Using r2SCAN+rVV10 in VASP 6.6.1, minimum direct gaps were calculated for 7 crystals that contain gallium, and the table gives the results. All structures come from an earlier relaxation with r2SCAN, a different method. The column of mean atomic mass follows from the formula alone.

| crystal | structure | minimum direct gap (eV) | mean atomic mass (u) |
|---|---|---|---|
| ScAl2GaO6 | P-3m1 | 4.1 | 26 |
| YSc2Ga2N5 | R3m | 1.3 | 39 |
| AlGaIn2O6 | P-6m2 | 2.8 | 42 |
| AlGaAg2O4 | P-3m1 | 2.7 | 47 |
| AlGa3As3N | Pmm2 | 0.3 | 59 |
| Ga4SbAs2P | P-42m | 0.5 | 73 |
| GaSb | zinc blende | 0.4 | 96 |

The mean atomic mass and the minimum direct gap tend to move in opposite directions: a crystal whose mean atomic mass is higher usually has a smaller minimum direct gap. AlGaIn2O6 runs against this: its mean atomic mass is higher than that of YSc2Ga2N5 (42 u against 39 u), yet its minimum direct gap, 2.8 eV, is larger than the 1.3 eV of YSc2Ga2N5. The 3 crystals that contain oxygen have a mean minimum direct gap of 3.2 eV, the others one of 0.6 eV. At the top of the range, ScAl2GaO6 reaches a minimum direct gap of 4.1 eV. At the bottom stands AlGa3As3N with 0.3 eV.